# A table of electron affinity, band gap and ionisation energy for films with (100) faces that contain sulfur

Consider the 8 films with (100) faces that contain sulfur in the table below, whose electron affinity, band gap and ionisation energy have been obtained from WC calculations run in GPAW. The calculations were done on structures relaxed beforehand with a separate method, r2SCAN.

```
crystal,crystal structure,film,electron affinity (eV),band gap (eV),ionisation energy (eV)
ZnCd2SeS2(100),I-4m2,8.1 Å,4.27,1.471,5.738
PbSbS2Br(100),C2/m,20.5 Å,4.12,0.627,4.750
Cd3TeSeS(100),Imm2,6.5 Å,4.17,1.206,5.374
Pb2SeS(100),P4/nmm,4.3 Å,3.10,1.566,4.666
CdPb2S3(100),Immm,4.0 Å,2.96,1.882,4.842
Zn4TeSe2S(100),I-42m,5.7 Å,3.73,2.048,5.782
Ag2S3(100),Fdd2,15.0 Å,4.39,0.900,5.289
Pb4Te3S(100),C2/m,21.8 Å,4.39,0.711,5.097
```

The band gap is largest for Zn4TeSe2S(100), at 2.048 eV, and smallest for PbSbS2Br(100), at 0.627 eV. If we order the crystals by electron affinity, the band gap mostly decreases along the list, so a larger electron affinity tends to come with a smaller band gap. ZnCd2SeS2(100) and PbSbS2Br(100) go against this tendency. ZnCd2SeS2(100) has the larger electron affinity (4.27 eV against 4.12 eV), yet its band gap is larger: 1.471 eV against 0.627 eV.